Calculations with r2SCAN+D3(BJ), carried out in VASP, yielded the band gaps of the 7 crystals of two elements shown in the table. The structures used had been relaxed beforehand with PBE+D3(BJ). Unlike the other columns, the mean atomic mass is derived directly from the formula rather than calculated.

```
crystal  structure  band gap (eV)  mean atomic mass (u)
Se3S5           Cm          0.000                 49.65
As2Se3        C2/m          0.585                 77.35
AsP             C2          0.000                 52.95
HgSe        P3_221          0.784                139.78
BiI3           P-3          2.723                147.42
P2Se3       P2_1/c          1.607                 59.77
SbP           P2_1          0.000                 76.37
```

Crystals with a larger band gap tend to have a higher mean atomic mass as well. One departure is seen for P2Se3, whose band gap of 1.607 eV is larger than the 0.585 eV of As2Se3, while its mean atomic mass of 59.77 u is lower than the 77.35 u of As2Se3.